# Table of formation energy, mean nearest-neighbour distance and density for crystals of three elements

The following values of formation energy, mean nearest-neighbour distance and density for 9 crystals of three elements are calculated, not measured. The calculations used r2SCAN as implemented in the unnamed plane-wave code.

| crystal | structure | formation energy (eV/atom) | mean nearest-neighbour distance (Å) | density (g/cm³) |
|---|---|---|---|---|
| ZrMoN2 | P4/nmm | -1.0509 | 2.195 | 8.1 |
| Th2AlH4 | I4/mcm | -0.5132 | 2.213 | 8.7 |
| Hf3Ni2Si3 | Cmcm | -0.9044 | 2.443 | 10.2 |
| TaNbSi4 | F222 | -0.4696 | 2.538 | 7.3 |
| In4AsP3 | P3m1 | -0.3696 | 2.571 | 4.9 |
| W2MoSi6 | Fmmm | -0.3662 | 2.586 | 8.7 |
| TiTaMo2 | P2/m | -0.0753 | 2.710 | 10.7 |
| InRu2Pb3 | Fmmm | 0.3064 | 2.827 | 11.1 |
| NaSbTe2 | P4/mmm | -0.4278 | 3.066 | 5.5 |

On the whole, the mean nearest-neighbour distance tends to be larger where the formation energy is higher. The tendency does not hold for W2MoSi6 and NaSbTe2. Although W2MoSi6 has a higher formation energy (-0.3662 eV/atom, against -0.4278 eV/atom for NaSbTe2), its mean nearest-neighbour distance of 2.586 Å is smaller than the 3.066 Å of NaSbTe2. InRu2Pb3 has the highest formation energy in the table, at 0.3064 eV/atom, while ZrMoN2 has the lowest, at -1.0509 eV/atom.